This table holds calculated distance to the site's neighbours and change in volume per atom for 8 point defects in crystals that contain selenium. The method is PBE+D3(BJ), and the program is VASP 6.6.1.

```
crystal,crystal structure,defect,mean distance to neighbours (Å),change in volume (%)
MoTeSe,P6_3mc,"P-doped, cell of 24 atoms",2.4072,-1.674
HfSeS,P3m1,"N-doped, cell of 27 atoms",2.0440,-1.671
GaInTeSe,P-6m2,"Hg-doped, cell of 32 atoms",2.8287,-1.265
InSb3Te3Se3,R3m,16.7% Sn,2.9326,-0.730
WMoSe4,P-6m2,"V-doped, cell of 24 atoms",2.4788,-0.729
TaMoSe2S2,P3m1,"Bi-doped, cell of 24 atoms",2.8907,1.391
WMoTe2Se2,P-6m2,"25% Bi, +1.2% biaxial strain in the (0001) plane",2.9477,1.606
GaInSe2,R3m,14.3% Pb,2.8877,2.786
```

The distance to the site's neighbours is largest for WMoTe2Se2 with 25% Bi, at 2.9477 Å, and smallest for N-doped HfSeS, at 2.0440 Å. By and large, the crystals with the larger distance to the site's neighbours are also those with the larger change in volume per atom. Against this tendency, the distance to the site's neighbours of InSb3Te3Se3 with 16.7% Sn exceeds that of GaInSe2 with 14.3% Pb (2.9326 Å against 2.8877 Å), while its change in volume per atom is smaller: -0.730 % against 2.786 %.